**Crystals of space group P4/mmm that contain oxygen: band gaps**

For 8 crystals of space group P4/mmm that contain oxygen, the table gives the band gaps obtained from WC calculations in GPAW 26.7.0. All calculations start from structures previously relaxed with r2SCAN. Mean atomic masses in the table follow directly from the formulas and are not results of the calculations.

```
crystal    mean atomic mass (u)  band gap (eV)
La2AlBiO6                    61            0.0
NaLaPb2O6                    67            0.0
Hf2AlInO6                    59            0.0
Ca2ScNbO6                    31            1.3
Sr2AlBiO6                    51            0.0
SrHf2PbO6                    75            3.2
Mg3ZnO4                      25            2.6
Mg2ScNbO6                    28            1.1
```

In this table, the band gap and the mean atomic mass show no clear relation. On average, the band gap is 0.0 eV for the 3 crystals that contain aluminium and 1.6 eV for the rest.

The band gaps here come from WC, which usually gives values smaller than measured. Whether every one of these crystals can actually be made is not something these calculations can show. Some of them exist only on paper.